Using LDA in VASP 6.6.1, we calculated the density and volume per atom of 8 crystals of two elements, and the results are collected in the table below. The mean atomic mass is given by the formula of each crystal, not by the calculations.

| crystal | structure | density (g/cm³) | mean atomic mass (u) | volume per atom (Å³) |
|---|---|---|---|---|
| BN | rock salt | 4.0 | 12.41 | 5.18 |
| TiO | P4/mmm | 3.5 | 31.93 | 15.17 |
| FeO | CsCl type | 7.0 | 35.92 | 8.55 |
| GaP3 | Fm-3m | 4.6 | 40.66 | 14.66 |
| TiZn | CsCl type | 6.5 | 56.62 | 14.43 |
| ZnNi | P4/mmm | 9.3 | 62.04 | 11.10 |
| RbBr | zinc blende | 2.6 | 82.69 | 51.93 |
| SrCd3 | ReO3 type | 2.7 | 106.21 | 66.43 |

As a loose trend, the volume per atom is smaller in those crystals whose density is higher. One pair that breaks the pattern is TiZn and BN. Although TiZn has a higher density (6.5 g/cm³, compared with 4.0 g/cm³ for BN), its volume per atom is larger (14.43 Å³, compared with 5.18 Å³). The mean atomic mass explains why TiZn beats BN on density despite its larger volume per atom. At 56.62 u against 12.41 u, the heavier atoms more than make up for the room they occupy. Of all the crystals here, ZnNi has the highest density, at 9.3 g/cm³, and RbBr the lowest density, at 2.6 g/cm³.